We look at the volume per atom, elastic constant C11 and Young's modulus of 10 crystals that contain chlorine. The numbers are calculated, not measured. The method is r2SCAN, and the program is the unnamed code.

| crystal | structure | volume per atom (Å³) | C11 (GPa) | Young's modulus (GPa) |
|---|---|---|---|---|
| MgZr2As3Cl | P4/mmm | 22.185 | 150 | 123.0 |
| Tl2ICl | P4/mmm | 39.381 | 27 | 16.9 |
| RbClO3 | R3m | 17.319 | 42 | 28.9 |
| K4I3Cl | Im-3m | 36.820 | 38 | 20.2 |
| Rb3W2Cl9 | P6_3/mmc | 27.541 | 27 | 22.1 |
| BaCl2 | P-62m | 29.445 | 59 | 41.6 |
| LaSc2S4Cl | P4/mmm | 28.672 | 96 | 47.9 |
| Rb2SnCl6 | Fm-3m | 29.299 | 22 | 19.8 |
| BaSrPCl | P4/mmm | 31.713 | 71 | 60.7 |
| K2WCl6 | Fm-3m | 26.131 | 25 | 21.6 |

Crystals with a higher Young's modulus mostly have a higher elastic constant C11 as well. This is a tendency, not a strict rule. One exception is Rb3W2Cl9 against K4I3Cl. Rb3W2Cl9 has the higher Young's modulus (22.1 GPa against 20.2 GPa). Yet its elastic constant C11 is lower: 27 GPa against 38 GPa. Of all crystals in the table, MgZr2As3Cl has the highest Young's modulus, at 123.0 GPa. The lowest Young's modulus belongs to Tl2ICl, at 16.9 GPa.